## Calculated Fermi velocity and density of states near the Fermi level for crystals of the WC type

We take 8 crystals of the WC type and compare their Fermi velocity and density of states near the Fermi level, calculated with PBE using FLEUR. The crystal structures were relaxed beforehand with PBEsol, a different method from the one used here. Mean atomic mass is read off the composition, so it is not a result of the runs.

| crystal | mean Fermi velocity (×10⁵ m/s) | mean atomic mass (u) | DOS within 0.2 eV of the Fermi level (states/eV per atom) |
|---|---|---|---|
| NiMo | 4.49 | 77.32 | 0.950 |
| AuPd | 5.54 | 151.69 | 0.595 |
| InNi | 5.18 | 86.76 | 0.584 |
| CrP | 3.90 | 41.48 | 0.537 |
| MgBi | 10.17 | 116.64 | 0.522 |
| MoP | 6.29 | 63.46 | 0.383 |
| WP | 6.86 | 107.41 | 0.378 |
| ZnCd | 12.70 | 88.89 | 0.271 |

ZnCd has the highest Fermi velocity in the table, 12.70 ×10⁵ m/s, while CrP has the lowest, 3.90 ×10⁵ m/s. Density of states near the Fermi level and Fermi velocity roughly move against each other: where the density of states near the Fermi level is higher, the Fermi velocity is mostly lower. The trend fails for AuPd and CrP. AuPd leads in density of states near the Fermi level, 0.595 states/eV per atom to 0.537 states/eV per atom, and yet its Fermi velocity of 5.54 ×10⁵ m/s is higher than the 3.90 ×10⁵ m/s of CrP. Swap one element for the next one down the group and the Fermi velocity goes up: CrP 3.90 ×10⁵ m/s, MoP 6.29 ×10⁵ m/s, WP 6.86 ×10⁵ m/s.